This table collects elastic constant C11 and bulk modulus for 13 crystals that contain gallium, each calculated with MACE-MPA-0 in MACE.

<table>
<tr><th>crystal</th><th>structure</th><th>C11 (GPa)</th><th>bulk modulus (GPa)</th></tr>
<tr><td>GaCo6PdN2</td><td>P4/mmm</td><td>327.2</td><td>222.0</td></tr>
<tr><td>GaFe3N</td><td>Pm-3m</td><td>273.6</td><td>174.7</td></tr>
<tr><td>AlGa4N5</td><td>R3m</td><td>323.6</td><td>157.3</td></tr>
<tr><td>MgScGa3CdO8</td><td>R3m</td><td>244.8</td><td>151.2</td></tr>
<tr><td>GaAlP2</td><td>P-4m2</td><td>155.3</td><td>87.5</td></tr>
<tr><td>GaAlP2</td><td>P3m1</td><td>147.2</td><td>87.4</td></tr>
<tr><td>AlGa4P5</td><td>I-4</td><td>130.9</td><td>83.2</td></tr>
<tr><td>Al4Ga3As7</td><td>R3m</td><td>131.8</td><td>76.2</td></tr>
<tr><td>LuGa3</td><td>Cu3Au type</td><td>119.4</td><td>71.5</td></tr>
<tr><td>AlGa4In3As8</td><td>R3m</td><td>96.9</td><td>56.6</td></tr>
<tr><td>Ga3Sb2P</td><td>I-4m2</td><td>96.3</td><td>56.0</td></tr>
<tr><td>GaInSe3</td><td>P6_3/mmc</td><td>70.5</td><td>53.9</td></tr>
<tr><td>Ba3GaO</td><td>Pm-3m</td><td>54.4</td><td>30.8</td></tr>
</table>

At the top of the range in bulk modulus stands GaCo6PdN2 with 222.0 GPa. At the bottom stands Ba3GaO with 30.8 GPa. As a rule, the entries with a higher elastic constant C11 are also those with a higher bulk modulus. AlGa4N5 and GaFe3N go against this: AlGa4N5 has the higher elastic constant C11 of the two (323.6 GPa against 273.6 GPa), yet its bulk modulus is lower, 157.3 GPa against 174.7 GPa.